The maximum atomic spin moments of 7 crystals of space group Pnma that contain oxygen were computed at the r2SCAN level with VASP. The table below collects the results. All structures used here had been relaxed beforehand with PBE+U. Unlike the other columns, the mean atomic mass was obtained from the formula alone.

| crystal | mean atomic mass (u) | max. spin moment of an atom (μB) |
|---|---|---|
| MnFeBO4 | 26.5 | 4.46 |
| Fe2BO4 | 26.6 | 3.98 |
| KCr2O4 | 29.6 | 2.80 |
| LiFeCuO2 | 31.7 | 3.61 |
| YCoO3 | 39.2 | 0.01 |
| SrVInO4 | 45.3 | 1.91 |
| MnTl2O3 | 85.3 | 3.01 |

Mean atomic mass and maximum atomic spin moment tended to move in opposite directions: where the mean atomic mass was higher, the maximum atomic spin moment was mostly smaller. MnTl2O3 and YCoO3 did not follow this tendency. MnTl2O3 had the higher mean atomic mass of the two (85.3 u against 39.2 u), but its maximum atomic spin moment of 3.01 μB was larger than the 0.01 μB of YCoO3. The largest maximum atomic spin moment was found for MnFeBO4, at 4.46 μB. The smallest maximum atomic spin moment belonged to YCoO3, at 0.01 μB.